Exercise: comparing bulk modulus, elastic constant C13 and mean nearest-neighbour distance across crystals of three elements

Here we look at 15 crystals of three elements. Their bulk modulus, elastic constant C13 and mean nearest-neighbour distance were calculated with PBEsol, using VASP 6.6.1, and are collected in the table.

| crystal | structure | bulk modulus (GPa) | C13 (GPa) | mean nearest-neighbour distance (Å) |
|---|---|---|---|---|
| Ca4PdS6 | R-3c | 49.8 | 27.8 | 2.56 |
| GaNO4 | I-4 | 54.5 | 48.5 | 1.46 |
| NbAl2Ru3 | P-3m1 | 239.3 | 163.7 | 2.60 |
| Al2TeC | P-4m2 | 92.6 | 65.2 | 2.18 |
| Mg3ScB8 | P6/mmm | 165.4 | 41.1 | 2.00 |
| NbAlC2 | P6_3mc | 158.1 | 118.9 | 2.02 |
| GaAuTe2 | I-42d | 55.0 | 46.3 | 2.66 |
| Mg5Zn2O7 | R-3m | 167.8 | 85.1 | 2.11 |
| LiAlO2 | P4_12_12 | 97.3 | 72.3 | 1.81 |
| LiInSe2 | P3m1 | 31.0 | 16.9 | 2.52 |
| Y2Be3As4 | P-6m2 | 68.0 | 29.7 | 2.32 |
| LaTlS2 | R-3m | 45.9 | 32.6 | 2.96 |
| TlSbO3 | R-3 | 32.6 | 11.2 | 2.12 |
| NaNbS2 | P6_3/mmc | 83.1 | 39.5 | 2.56 |
| SrTiO3 | P4/mbm | 185.2 | 104.1 | 2.11 |

Looking down the bulk modulus column, the largest value belongs to NbAl2Ru3 (239.3 GPa) and the smallest to LiInSe2 (31.0 GPa). If we order the crystals by elastic constant C13, the bulk modulus mostly increases along the list as well. Not every pair follows this. Although GaNO4 has a higher elastic constant C13 than NaNbS2 (48.5 GPa against 39.5 GPa), its bulk modulus is lower (54.5 GPa against 83.1 GPa). The trend also fails for Al2TeC and Mg3ScB8: Al2TeC has the higher elastic constant C13 of the two (65.2 GPa against 41.1 GPa), but its bulk modulus is lower, 92.6 GPa compared with 165.4 GPa for Mg3ScB8. If we separate the 3 crystals that contain niobium from the rest, the mean bulk modulus is 160.2 GPa for the first group and 87.1 GPa for the second.